### Table of work function and maximum atomic spin moment: films that contain gallium

For this sheet I ran PBE calculations in VASP on 20 films that contain gallium. The table gives the resulting work function and maximum atomic spin moment.

| crystal | crystal structure | film | work function (eV) | max. spin moment of an atom (μB) |
|---|---|---|---|---|
| GaRu3(0001) | P6_3/mmc | 4.4 Å | 4.807 | 0.000 |
| Al3Ga2Co5(110) | – | 10 Å, Ga at the surface | 4.823 | 0.139 |
| GaNi3(111) | Cu3Au type | 4.1 Å | 4.821 | 0.389 |
| Ti2AlGa(110) | – | 8 Å, Ga at the surface | 3.936 | 0.425 |
| GaCo2Sn(110) | P4/mmm | 6.4 Å | 4.535 | 0.494 |
| Mg2Ti2GaTlAg2(110) | – | 10 Å, Ga at the surface | 4.054 | 0.710 |
| CeAl2Ga2(100) | I4/mmm | 4.2 Å | 4.148 | 0.939 |
| Ga3CoPt2(001) | – | 8 Å, Co at the surface | 4.670 | 1.035 |
| Ga2NiSe4(101) | I-42m | 14.8 Å | 5.400 | 1.108 |
| V3GaCo3Si2(110) | – | 12 Å, Ga at the surface | 4.464 | 1.230 |
| Al2GaCo3(100) | – | 8 Å, Ga at the surface | 4.430 | 1.268 |
| V4GaS8(001) | F-43m | 14.6 Å | 5.136 | 1.407 |
| Na2GaFe2As(100) | – | 8 Å, Ga at the surface | 3.326 | 2.323 |
| Ga2FeCo3As2(001) | – | 9 Å, Fe at the surface | 4.304 | 2.338 |
| GaCoAgO3(100) | Pmn2_1 | 8.0 Å | 4.949 | 2.709 |
| Mn2AlGa(101) | – | 9 Å, Al at the surface | 4.575 | 3.018 |
| MnGa(101) | – | 9 Å, Ga at the surface | 4.515 | 3.100 |
| MnGaCo2(110) | Heusler | 8.1 Å | 4.646 | 3.271 |
| Mn2GaHg(101) | – | 9 Å, Hg at the surface | 4.539 | 3.420 |
| DyGa2(11-20) | P6/mmm | 4.3 Å | 3.832 | 4.480 |

I find the largest maximum atomic spin moment for DyGa2(11-20) (4.480 μB) and the smallest for GaRu3(0001) (0.000 μB). No clear tendency links the maximum atomic spin moment to the work function among these crystals. I average the maximum atomic spin moment separately: 3.202 μB for the 4 crystals that contain manganese, and 1.312 μB for the rest.